### Table of elastic constant C33, elastic constant C11, transverse speed of sound and volume per atom for crystals that contain niobium

Each row of the table is one of 13 crystals that contain niobium, with its elastic constant C33, elastic constant C11, transverse speed of sound and volume per atom as obtained from PET-OMat-S calculations in UPET.

| crystal | structure | C33 (GPa) | C11 (GPa) | transverse speed of sound (km/s) | volume per atom (Å³) |
|---|---|---|---|---|---|
| NbRuB | P-62m | 288 | 433 | 3.55 | 12.4 |
| TiNb3Al2Ru6 | P-3m1 | 349 | 352 | 3.35 | 15.1 |
| Nb4C5 | I4/m | 555 | 443 | 4.77 | 12.3 |
| NbCrN2 | P-6m2 | 671 | 460 | 4.73 | 9.7 |
| NbGaNi2 | P4/mmm | 220 | 236 | 2.83 | 13.3 |
| Zr2NbCN2 | P-3m1 | 401 | 439 | 4.54 | 12.0 |
| Nb2InAsS4 | P-3m1 | 142 | 131 | 2.18 | 20.5 |
| NbWC2 | P4/mmm | 649 | 518 | 3.78 | 10.9 |
| Ta2Nb3N5 | R-3m | 300 | 376 | 2.51 | 11.0 |
| TiTa2Nb2N5 | P-6m2 | 737 | 581 | 4.48 | 10.8 |
| NbCrRu4N6 | P-3m1 | 361 | 445 | 2.81 | 9.8 |
| Ta3NbV2N6 | P-6 | 614 | 470 | 3.83 | 10.9 |
| Hf3NbC4 | R-3m | 448 | 469 | 3.90 | 12.2 |

The highest transverse speed of sound in the table belongs to Nb4C5 (4.77 km/s), and the lowest to Nb2InAsS4 (2.18 km/s). As a general tendency, the transverse speed of sound and the elastic constant C33 rise together: crystals whose transverse speed of sound is higher usually have a higher elastic constant C33.

NbWC2 and Zr2NbCN2 are one counterexample. The transverse speed of sound of Zr2NbCN2 (4.54 km/s) is higher than that of NbWC2 (3.78 km/s), but the elastic constant C33 of Zr2NbCN2 (401 GPa) is lower than that of NbWC2 (649 GPa). The crystals Zr2NbCN2 and TiTa2Nb2N5 have nearly the same transverse speed of sound, 4.54 km/s and 4.48 km/s, but clearly different values of the elastic constant C33, 401 GPa and 737 GPa. Among the crystals, 4 contain carbon. Their mean transverse speed of sound is 4.25 km/s, compared with 3.36 km/s for the remaining ones.